All 9 crystals that contain platinum in the table were calculated in VASP with r2SCAN, and the formation energy and mean nearest-neighbour distance given are the resulting values.

| crystal | formation energy (eV/atom) | mean nearest-neighbour distance (Å) |
|---|---|---|
| YMgPt (P-62m) | −1.0361 | 2.8387 |
| AgAu2Pt3 (C2) | 0.0165 | 2.7945 |
| Nb3Pt4 (I4/mmm) | −0.6668 | 2.7264 |
| AlPt2Mo (Pmm2) | −0.5427 | 2.6905 |
| PtSb2 (P-3m1) | −0.3620 | 2.6885 |
| Cu2Pt (P-3m1) | −0.1152 | 2.5523 |
| Na2PtSi2 (P-3m1) | 0.0284 | 2.5333 |
| Al7Co5Pt2 (P2/m) | −0.7091 | 2.4739 |
| NiPtSi2 (P4mm) | −0.4632 | 2.3441 |

The formation energy ranges from −1.0361 eV/atom for YMgPt up to 0.0284 eV/atom for Na2PtSi2. Across these crystals, the mean nearest-neighbour distance and the formation energy do not appear to be related in any obvious way.